For each of 8 crystals of two elements, the volume per atom, formation energy and density of states near the Fermi level were calculated with PBE, using VASP, and are entered in the table. Volumes from PBE tend to be a little too large, which makes the densities a little too low.

| crystal | structure | volume per atom (Å³) | formation energy (eV/atom) | DOS within 0.2 eV of the Fermi level (states/eV per atom) |
|---|---|---|---|---|
| Mg2Sn | antifluorite | 26.3 | -0.192 | 0.09 |
| AlNi | Pnma | 12.3 | -0.568 | 0.38 |
| CaCu2 | I4/mmm | 18.6 | -0.014 | 0.42 |
| Al4In | I4/mmm | 18.7 | 0.089 | 0.44 |
| Zn4C3 | R-3m | 12.6 | 1.138 | 0.62 |
| WN | zinc blende | 12.7 | 0.201 | 0.95 |
| LaMg2 | cubic Laves | 28.2 | -0.129 | 0.95 |
| ReMo | P3m1 | 15.5 | 0.209 | 1.12 |

The highest formation energy in the table is that of Zn4C3 (1.138 eV/atom), the lowest that of AlNi (-0.568 eV/atom). There is a general tendency here for a higher density of states near the Fermi level to go with a higher formation energy. Compare LaMg2 with Al4In: LaMg2 has the higher density of states near the Fermi level (0.95 states/eV per atom against 0.44 states/eV per atom) but the lower formation energy (-0.129 eV/atom against 0.089 eV/atom).